The table below lists the ionisation energy, minimum direct gap and electron affinity of 6 films that contain lithium, all calculated with LDA in Quantum ESPRESSO 7.5. The crystal structures were relaxed beforehand with PBE, not with the method used for these values.

| crystal | crystal structure | film | ionisation energy (eV) | minimum direct gap (eV) | electron affinity (eV) |
|---|---|---|---|---|---|
| LiCl(10-10) | wurtzite | 6.8 Å | 7.76 | 5.6 | 2.150 |
| Li2CO3(001) | C2/c | 11.5 Å | 6.37 | 5.1 | 1.355 |
| LiNbO3(11-20) | R3c | 10.4 Å | 6.99 | 3.1 | 3.899 |
| Li4SeS(11-20) | R-3m | 6.2 Å | 5.46 | 2.8 | 2.645 |
| LiBeAs(100) | P4/nmm | 9.4 Å | 4.44 | 1.4 | 3.403 |
| LiBC5(010) | – | 12 Å, C at the surface | 5.46 | 1.1 | 5.245 |

In this set, LiCl(10-10) has the highest ionisation energy, 7.76 eV, and LiBeAs(100) the lowest, 4.44 eV. Looking down the columns, crystals with a larger minimum direct gap usually also show a higher ionisation energy. Compare Li2CO3(001) with LiNbO3(11-20). Although Li2CO3(001) has the larger minimum direct gap, 5.1 eV against 3.1 eV, its ionisation energy of 6.37 eV is lower than that of LiNbO3(11-20), 6.99 eV.